Crystals that contain aluminium: computed density and volume per atom

We calculated the density and volume per atom of 8 crystals that contain aluminium. The method was PBEsol+U, and the program was Quantum ESPRESSO 7.5. The results are in the table. The mean atomic mass in the table followed directly from each formula.

| crystal | structure | mean atomic mass (u) | density (g/cm³) | volume per atom (Å³) |
|---|---|---|---|---|
| AlHgSbSe | R3m | 107.1 | 6.17 | 28.8 |
| AlIn2Cu3O6 | P-3m1 | 45.3 | 6.07 | 12.4 |
| Al3AuAs2Se2 | P-4m2 | 73.2 | 5.19 | 23.4 |
| ZnAlGaO4 | R3m | 32.3 | 5.18 | 10.4 |
| AlCdSbSe | R3m | 85.0 | 4.97 | 28.4 |
| ZnAlSbSe | R3m | 73.3 | 4.71 | 25.8 |
| Ti3AlN | Pm-3m | 36.9 | 4.36 | 14.1 |
| Al3CuAs2Se2 | P-4m2 | 56.5 | 4.22 | 22.3 |

Volume per atom and mean atomic mass tended to rise together. A larger volume per atom usually came with a higher mean atomic mass. Ti3AlN went against this. Its volume per atom was larger than that of AlIn2Cu3O6 (14.1 Å³ against 12.4 Å³). Yet its mean atomic mass was lower: 36.9 u against 45.3 u. The mean volume per atom was 25.7 Å³ for the 5 crystals that contain selenium. It was 12.3 Å³ for all other crystals.